### Table of distance to the site's neighbours and maximum gap near the Fermi level for sulfur-doped crystals

The table lists distance to the site's neighbours and maximum gap near the Fermi level for 16 sulfur-doped crystals, calculated with PBEsol in GPAW.

```
crystal	crystal structure	defect	mean distance to neighbours (Å)	max. gap near the Fermi level (eV)
BP	zinc blende	S-doped, cell of 54 atoms	1.9751	1.055
BAs	zinc blende	S-doped, cell of 32 atoms	1.9957	1.173
GeO2	I4_1/amd	S-doped, cell of 30 atoms	2.2232	1.372
Ge3N4	I-43d	S-doped, cell of 28 atoms	2.2534	1.114
GaSe	–	S-doped, sheet, cell of 36 atoms	2.3653	2.096
Al4AsP3	Pm	S-doped, cell of 32 atoms	2.4451	1.542
AlGa2As3	Cmc2_1	S-doped, cell of 24 atoms	2.4670	0.650
GaAs	zinc blende	S-doped, cell of 32 atoms	2.4784	0.263
SiGe	Imm2	S-doped, cell of 30 atoms	2.4870	0.323
CdIBr	–	S-doped, sheet, cell of 36 atoms	2.4945	2.606
LiCl	rock salt	S-doped, cell of 54 atoms	2.5496	5.266
YInN2	R-3m	S-doped, cell of 28 atoms	2.5936	1.708
InBi2SbTe6	–	S-doped, sheet, cell of 20 atoms	2.6575	0.375
GeTe	R3m	S-doped, cell of 32 atoms	2.8783	0.357
SrLi4Se2I2	P4/mmm	S-doped, cell of 36 atoms	3.0339	2.459
SrClF	P4/nmm	S-doped, cell of 24 atoms	3.2432	4.180
```

Across the table, distance to the site's neighbours and maximum gap near the Fermi level vary without a clear relation.